## Calculated minimum direct gap and ionisation energy of films with (100) faces

Each row of the table is one of 10 films with (100) faces, with its minimum direct gap and ionisation energy as obtained from PBEsol calculations in Quantum ESPRESSO 7.5.

| crystal | crystal structure | film | minimum direct gap (eV) | ionisation energy (eV) |
|---|---|---|---|---|
| MgGeN2(100) | Pna2_1 | 11.0 Å | 1.461 | 4.89 |
| SiO2(100) | P4_32_12 | 7.6 Å | 5.649 | 8.05 |
| LaScO3(100) | Pnma | 8.7 Å | 3.653 | 5.70 |
| HgTe(100) | zinc blende | 11.5 Å | 0.360 | 4.83 |
| Ta2O5(100) | Pmmn | 5.8 Å | 2.809 | 6.13 |
| Al2GaP3(100) | I-4m2 | 7.7 Å | 1.682 | 5.64 |
| YScO3(100) | C2/m | 5.8 Å | 3.773 | 5.73 |
| Ga3AsP2(100) | Imm2 | 5.8 Å | 0.799 | 5.26 |
| In2SeS(100) | Pmn2_1 | 6.0 Å | 0.753 | 5.42 |
| Ga3SbAs2(100) | C2 | 18.5 Å | 0.559 | 4.72 |

The largest minimum direct gap in the table belongs to SiO2(100) (5.649 eV), and the smallest to HgTe(100) (0.360 eV). Across most of the table, the crystals with a higher ionisation energy are also the ones with a larger minimum direct gap. MgGeN2(100) and In2SeS(100) are one counterexample. The ionisation energy of In2SeS(100) (5.42 eV) is higher than that of MgGeN2(100) (4.89 eV), but the minimum direct gap of In2SeS(100) (0.753 eV) is smaller than that of MgGeN2(100) (1.461 eV). If only the 4 crystals that contain oxygen are considered, the mean minimum direct gap is 3.971 eV. The remaining crystals give a mean of 0.936 eV.